I ran HSE06 calculations in VASP for 10 crystals of space group P4/mmm and collected their minimum direct gaps in the table below. Before these calculations I had relaxed all crystal structures with PBEsol. The mean atomic mass column comes straight from the formula, not from the calculations.

| crystal | minimum direct gap (eV) | mean atomic mass (u) |
|---|---|---|
| AgAu2N | 1.102 | 129 |
| Sr2ScNbO6 | 2.227 | 41 |
| ZrHfSn2O6 | 2.693 | 60 |
| HfTiGe2O6 | 2.775 | 47 |
| RbScHf2O6 | 3.294 | 58 |
| SrZrSeO2 | 3.390 | 58 |
| Sc2BiIO4 | 3.469 | 61 |
| Cs2YAgCl6 | 3.807 | 68 |
| CsKICl | 5.058 | 84 |
| SrCaZr2O6 | 5.330 | 41 |

Set side by side, the minimum direct gaps and mean atomic masses of these crystals show no clear pattern. SrCaZr2O6 has the largest minimum direct gap in the table, 5.330 eV, and AgAu2N has the smallest minimum direct gap, 1.102 eV.